# Computed minimum optical phonon frequency, mean nearest-neighbour distance and formation energy for crystals that contain aluminium

The table lists the minimum optical phonon frequency, mean nearest-neighbour distance and formation energy of 16 crystals that contain aluminium, calculated with SevenNet-l3i5 in SevenNet.

```
crystal,structure,min. optical phonon at Γ (cm⁻¹),mean nearest-neighbour distance (Å),formation energy (eV/atom)
LiAl2AgO4,P-6m2,-188.5,1.8966,-2.2522
LaSc2AlO6,P3m1,-123.4,2.1424,-3.0271
CsHf2AlS5O,Amm2,12.4,2.3189,-1.5309
Al2BSb2As,P3m1,44.2,2.4658,0.1603
Sc2AlSb3,P-6m2,51.9,2.9532,-0.5912
Al4CoIr2,R-3m,69.2,2.5419,-0.8137
AlInSbP,Pmm2,77.4,2.5473,-0.2580
Al5CuSe8,F-43m,78.5,2.4629,-0.7706
Sc4AlGaN6,C2/m,92.2,2.1768,-1.4772
ZrAl6W,P4/mmm,100.6,2.7372,-0.3481
LuScAl2O6,P-3m1,102.1,1.9314,-3.2890
Cr2Al,I4/mmm,149.8,2.4637,-0.1988
Na2AlGaO4,C2/m,167.9,2.0734,-2.1669
TiAl3,I4/mmm,170.3,2.7139,-0.4334
Sc3AlO6,R3,199.0,1.9904,-3.3520
GaAl3N4,P-43m,237.9,1.9125,-1.2042
```

At the top of the range in formation energy stood Al2BSb2As with 0.1603 eV/atom, and at the bottom Sc3AlO6 with −3.3520 eV/atom. As a tendency, crystals with a larger mean nearest-neighbour distance also showed a higher formation energy. One exception was Sc2AlSb3: its mean nearest-neighbour distance was larger than that of Al2BSb2As (2.9532 Å against 2.4658 Å), yet its formation energy was lower (−0.5912 eV/atom against 0.1603 eV/atom). LaSc2AlO6 and GaAl3N4 likewise departed from the tendency. With 2.1424 Å, LaSc2AlO6 had a larger mean nearest-neighbour distance than GaAl3N4, which had 1.9125 Å, but the formation energy of LaSc2AlO6 (−3.0271 eV/atom) was lower than that of GaAl3N4 (−1.2042 eV/atom). For the crystals that contain oxygen, 6 in all, the mean formation energy came to −2.6030 eV/atom. The others averaged −0.5935 eV/atom. With almost equal mean nearest-neighbour distance (1.9314 Å for LuScAl2O6, 1.9125 Å for GaAl3N4), the two differed clearly in formation energy, at −3.2890 eV/atom and −1.2042 eV/atom. Negative entries in the table of phonon frequencies denoted imaginary frequencies. Where they appeared, the structure was not stable in the form computed. These results did not establish that all the crystals can be made, and some of them exist only on paper.